**Maximum zone-centre phonon frequency without LO shift and minimum optical phonon frequency of crystals of space group P4/mmm**

Calculations with MACE-MPA-0 in MACE 0.3.16 were carried out for 9 crystals of space group P4/mmm, and the resulting maximum zone-centre phonon frequency without LO shift and minimum optical phonon frequency are tabulated below.

```json
[
  {"crystal": "ScHfCu2", "max. phonon at Γ, no LO shift (cm⁻¹)": 162.7, "min. optical phonon at Γ (cm⁻¹)": 95.0},
  {"crystal": "TiTaW2", "max. phonon at Γ, no LO shift (cm⁻¹)": 226.8, "min. optical phonon at Γ (cm⁻¹)": 105.9},
  {"crystal": "Gd4BiSbS4", "max. phonon at Γ, no LO shift (cm⁻¹)": 306.0, "min. optical phonon at Γ (cm⁻¹)": -38.6},
  {"crystal": "ZrZn4Bi2P2", "max. phonon at Γ, no LO shift (cm⁻¹)": 311.8, "min. optical phonon at Γ (cm⁻¹)": 22.7},
  {"crystal": "Ti2SnPbS6", "max. phonon at Γ, no LO shift (cm⁻¹)": 393.5, "min. optical phonon at Γ (cm⁻¹)": -137.7},
  {"crystal": "VPb2BiO6", "max. phonon at Γ, no LO shift (cm⁻¹)": 679.3, "min. optical phonon at Γ (cm⁻¹)": -147.9},
  {"crystal": "La2LuAlO6", "max. phonon at Γ, no LO shift (cm⁻¹)": 764.5, "min. optical phonon at Γ (cm⁻¹)": -204.5},
  {"crystal": "Sr2LaTaO6", "max. phonon at Γ, no LO shift (cm⁻¹)": 792.8, "min. optical phonon at Γ (cm⁻¹)": -273.5},
  {"crystal": "BaFeSn2O6", "max. phonon at Γ, no LO shift (cm⁻¹)": 831.7, "min. optical phonon at Γ (cm⁻¹)": -206.9}
]
```

The highest maximum zone-centre phonon frequency without LO shift in the table is found for BaFeSn2O6 (831.7 cm⁻¹), the lowest for ScHfCu2 (162.7 cm⁻¹). A tendency is seen for the maximum zone-centre phonon frequency without LO shift to be lower in crystals whose minimum optical phonon frequency is higher. TiTaW2 does not follow this tendency. Compared with ScHfCu2, it has the higher minimum optical phonon frequency (105.9 cm⁻¹ against 95.0 cm⁻¹), but the higher maximum zone-centre phonon frequency without LO shift (226.8 cm⁻¹ against 162.7 cm⁻¹). In the phonon table, imaginary frequencies are given with a negative sign. Their presence means that this form of the structure is not stable.